# Density and shear modulus for a set of crystals of space group P4/mmm

Listed: density and shear modulus of 10 crystals of space group P4/mmm, computed with PBEsol in VASP.

| crystal | density (g/cm³) | shear modulus (GPa) |
|---|---|---|
| TiZnIr2 | 14.867 | 92 |
| Ga2CoIr | 12.654 | 62 |
| TaNb2Ru3 | 11.957 | 68 |
| TiRu2Mo | 10.082 | 111 |
| GePbSe2 | 7.206 | 36 |
| CaPbTe2 | 6.396 | 24 |
| Al6CuW | 5.711 | 28 |
| K2PdBr4 | 3.610 | 7 |
| CsKCl2 | 2.746 | 8 |
| K4HF3 | 2.311 | 16 |

A tendency is seen: as the density rises, the shear modulus mostly rises with it. Compare Ga2CoIr (density 12.654 g/cm³, shear modulus 62 GPa) with TiRu2Mo (density 10.082 g/cm³, shear modulus 111 GPa). Ga2CoIr has the higher density, yet the lower shear modulus. Another exception is given by K2PdBr4 and K4HF3. The density of K2PdBr4 is higher, at 3.610 g/cm³ against 2.311 g/cm³, but its shear modulus of 7 GPa is lower than that of K4HF3, which is 16 GPa. Of all entries, TiZnIr2 has the highest density (14.867 g/cm³) and K4HF3 the lowest (2.311 g/cm³). Averaged over the 3 crystals that contain potassium, the density is 2.889 g/cm³. Over the remaining crystals it is 9.839 g/cm³.